The following table covers 8 point defects in crystals that contain silver. It shows their calculated defect formation energy and maximum shift of a host atom, obtained with SevenNet-l3i5 in SevenNet.

<table>
<tr><th>crystal</th><th>crystal structure</th><th>defect</th><th>defect formation energy (eV)</th><th>max. shift of a host atom (Å)</th></tr>
<tr><td>Ag2O</td><td>CdI2 type</td><td>O vacancy, cell of 26 atoms</td><td>-0.903</td><td>0.5</td></tr>
<tr><td>AlAg</td><td>R-3m</td><td>Ag interstitial, cell of 33 atoms</td><td>1.960</td><td>0.7</td></tr>
<tr><td>InAg6Sn</td><td>P4/mmm</td><td>Ag vacancy (site 1 of 2), cell of 31 atoms</td><td>0.349</td><td>0.1</td></tr>
<tr><td>In2Ag3BiO6</td><td>C2/m</td><td>Bi interstitial, cell of 37 atoms</td><td>1.798</td><td>1.5</td></tr>
<tr><td>AgO</td><td>P4_2/mmc</td><td>H interstitial, cell of 33 atoms</td><td>1.836</td><td>0.1</td></tr>
<tr><td>HfAg2WS6</td><td>R3</td><td>Hf-on-Ag antisite (6-fold site), cell of 30 atoms</td><td>-5.007</td><td>0.6</td></tr>
<tr><td>GaAgSn2O6</td><td>R3</td><td>Ga-on-Ag antisite, cell of 40 atoms</td><td>-1.560</td><td>0.4</td></tr>
<tr><td>ZnAg3</td><td>Cmmm</td><td>N interstitial, cell of 33 atoms</td><td>1.979</td><td>0.2</td></tr>
</table>

The N interstitial in ZnAg3 has the highest defect formation energy in the table, 1.979 eV. At the other end, the Hf-on-Ag antisite in HfAg2WS6 has the lowest defect formation energy, -5.007 eV. The maximum shift of a host atom does not follow the defect formation energy in any obvious way. Neither one rises or falls with the other across the table. The defects have no charge. When atoms are added or removed, they are exchanged with the pure elements, and the energies are given on that basis.